Below are the defect formation energy, maximum gap near the Fermi level and outward shift of the neighbours of 14 sulfur vacancies in crystals that contain sulfur. The values come from r2SCAN calculations done in VASP 6.6.1, not from measurement.

| crystal | crystal structure | defect | defect formation energy (eV) | max. gap near the Fermi level (eV) | mean outward shift of neighbours (Å) |
|---|---|---|---|---|---|
| AlPS4 | I-4 | S vacancy, cell of 29 atoms | 1.9 | 2.7 | −0.311 |
| MgZn2S3 | I-4m2 | S vacancy (next to 4 Zn), cell of 29 atoms | 4.2 | 2.7 | −0.240 |
| Zn2Cd2SeS3 | Pm | S vacancy (site 1 of 3), cell of 31 atoms | 2.4 | 2.2 | −0.294 |
| Mg3Zn5S8 | Pm | S vacancy (site 6 of 8), cell of 31 atoms | 4.3 | 2.0 | −0.164 |
| Cd6SeS5 | Cm | S vacancy (site 2 of 5), cell of 35 atoms | 3.0 | 1.9 | −0.243 |
| Mg2SeS | R3m | S vacancy (site 2 of 2), cell of 31 atoms | 5.0 | 1.8 | −0.138 |
| Cd4Se3S | P3m1 | S vacancy, cell of 31 atoms | 3.0 | 1.5 | −0.195 |
| ZnCd3Se2S2 | P3m1 | S vacancy (next to 1 Cd and 3 Zn), cell of 31 atoms | 3.1 | 1.4 | −0.001 |
| Cd2SeS | R3m | S vacancy (site 1 of 2), cell of 31 atoms | 3.1 | 1.4 | −0.214 |
| Zr2HfS6 | P-3m1 | S vacancy (next to 3 Hf, 3 S and 1 Zr), cell of 35 atoms | −0.8 | 1.0 | −0.178 |
| PdS2 | – | S vacancy, sheet, cell of 23 atoms | 2.2 | 0.7 | −0.217 |
| Mg2Pb2Se3S | Cm | S vacancy (next to 3 Mg and 3 Pb), cell of 31 atoms | 2.9 | 0.7 | 0.089 |
| SnSeS | Imma | S vacancy, cell of 23 atoms | 1.7 | 0.2 | 0.099 |
| CdS | rock salt | S vacancy, cell of 31 atoms | 3.0 | 0.2 | 0.082 |

In most cases, the crystal with the larger outward shift of the neighbours has the smaller maximum gap near the Fermi level. Against the tendency, the maximum gap near the Fermi level of the S vacancy in Mg2SeS is larger than that of the S vacancy in PdS2 (1.8 eV against 0.7 eV), even though the S vacancy in Mg2SeS has the larger outward shift of the neighbours (−0.138 Å against −0.217 Å). If we take only the 4 crystals that contain zinc, the mean maximum gap near the Fermi level is 2.1 eV, compared with 1.2 eV for the remaining ones. Keep in mind that these are neutral defects, and that their energies assume atoms are exchanged with the pure elements.